For 13 crystals that contain arsenic, estimated Vickers hardness, longitudinal speed of sound and volume per atom were calculated with MACE-MPA-0 using MACE 0.3.16. The results are given below.

```
crystal,structure,estimated Vickers hardness (GPa),longitudinal speed of sound (km/s),volume per atom (Å³)
Al4B4As3P5,P3m1,6.02,6.777,16.9
Ga2In2SbAsP2,Pmm2,3.98,4.361,26.5
Al2Ga4AsP5,P1,6.33,6.205,21.4
Al2GaIn3As6,P-4m2,3.86,4.448,26.5
Al3AsP2,Cc,6.42,7.324,21.5
Al4Sb2AsP,I-4,4.88,5.403,25.4
Al5InAs5P,Cm,5.01,5.665,23.7
In4As3N,P-43m,2.74,3.844,25.4
AlGa2In3As4P2,C222,4.17,4.599,25.6
In3SbAs2,P3m1,2.72,3.624,31.9
AlGa3InAs4N,Cm,4.70,4.645,21.6
GaInSbAs,R3m,3.36,3.810,30.2
AlGaInSb2As,C2,3.55,4.028,29.6
```

The longitudinal speed of sound ranges from 3.624 km/s for In3SbAs2 to 7.324 km/s for Al3AsP2. Where the longitudinal speed of sound is higher, the estimated Vickers hardness is usually higher too. The tendency does not hold for Al4B4As3P5 compared with Al2Ga4AsP5. With longitudinal speed of sound values of 6.777 km/s and 6.205 km/s, their estimated Vickers hardnesses are 6.02 GPa and 6.33 GPa, so the estimated Vickers hardness of Al4B4As3P5 is lower. The 9 crystals that contain indium have a mean longitudinal speed of sound of 4.336 km/s. For the others the mean is 6.427 km/s.